Calculated surface energy and mean nearest-neighbour distance of films with (001) faces that contain aluminium

We calculated the surface energy and mean nearest-neighbour distance of 18 films with (001) faces that contain aluminium with SevenNet-l3i5, using SevenNet 0.13.0, and list them in the following table.

```
crystal          crystal structure    film  surface energy (J/m²)  mean nearest-neighbour distance (Å)
AlPO4(001)                    P2_1   4.5 Å                    0.4                                1.580
LiAlO2(001)               P4_12_12   4.7 Å                    1.6                                1.747
Al2O3(001)                    C2/m  11.0 Å                    1.4                                1.779
Al4GeO8(001)                  C2/m  15.2 Å                    1.4                                1.802
AlGaO3(001)                   C2/m  16.7 Å                    1.1                                1.809
Al2Ga2GeO8(001)               C2/m  15.2 Å                    1.2                                1.842
ScAl2InO6(001)              P2_1/c  10.3 Å                    1.0                                1.860
NbAlO4(001)                   C2/m  18.7 Å                    0.7                                1.883
ScAlO3(001)                   C2/m  12.8 Å                    1.0                                1.935
Sc2AlN3(001)                I4/mmm  13.1 Å                    0.8                                2.048
Sr2AlO4(001)                I4/mmm  12.4 Å                    0.6                                2.110
Al4Ni3(001)                   C2/m   9.1 Å                    1.5                                2.379
AlCo(001)                    P2_13  11.5 Å                    1.8                                2.400
AlPd(001)                    P2_13   4.9 Å                    1.3                                2.533
Ti3Al2Cu(001)                 P2/m   6.8 Å                    1.5                                2.684
Al12Mo(001)                   Im-3  11.3 Å                    1.0                                2.715
TiAl2(001)                I4_1/amd   6.0 Å                    1.5                                2.740
Al(001)                        fcc   6.0 Å                    0.9                                2.856
```

Of all entries, Al(001) has the largest mean nearest-neighbour distance, at 2.856 Å, and AlPO4(001) the smallest mean nearest-neighbour distance, at 1.580 Å. The table shows no clear relation between mean nearest-neighbour distance and surface energy.